Crystals of three elements: band gaps

We consider here 8 crystals of three elements, whose band gaps were computed with PBE0 in the unnamed plane-wave code and are listed in the table that follows. It should be borne in mind that the mean atomic mass follows from the formula rather than from the calculations.

| crystal | structure | mean atomic mass (u) | band gap (eV) |
|---|---|---|---|
| KMgF3 | cubic perovskite | 24.08 | 10.37 |
| CdAl2O4 | spinel | 32.91 | 5.26 |
| Al2GaP3 | P3m1 | 36.10 | 2.91 |
| LaAlO3 | R-3c | 42.78 | 5.66 |
| HfSiO4 | I4_1/amd | 45.10 | 8.04 |
| Al2SbP | P-4m2 | 51.67 | 1.92 |
| PbZrO3 | Amm2 | 69.28 | 4.37 |
| CsSnI3 | P4/mbm | 126.46 | 1.46 |

Of the crystals in the table, KMgF3 has the largest band gap, at 10.37 eV, and CsSnI3 the smallest, at 1.46 eV. Taken as a whole, the table shows the mean atomic mass decreasing as the band gap increases, albeit not in every case. Compare HfSiO4 with CdAl2O4: the band gap is larger for HfSiO4 (8.04 eV, against 5.26 eV), whereas the mean atomic mass is higher (45.10 u, against 32.91 u).